The band gap and Poisson's ratio shown below were not measured but calculated, with PBE in GPAW, for 6 crystals of space group P-4m2.

```
crystal     band gap (eV)  Poisson's ratio
GeSiC2               1.50            0.174
AlBAs2               0.61            0.220
Si7Ge                0.55            0.213
AlGaIn2Sb4           0.00            0.266
Ga2SbAs              0.00            0.243
GaInSb2              0.00            0.269
```

It can also help to split the table into groups. The 3 crystals that contain gallium have a mean band gap of 0.00 eV, while the rest have a mean of 0.89 eV. In most cases, the crystal with the higher Poisson's ratio of a pair is also the one whose band gap is smaller, so one property tends to fall as the other rises. The comparison of AlBAs2 with Si7Ge goes against the trend. Although AlBAs2 has the higher Poisson's ratio of the two, 0.220 rather than 0.213, its band gap is larger: 0.61 eV against 0.55 eV.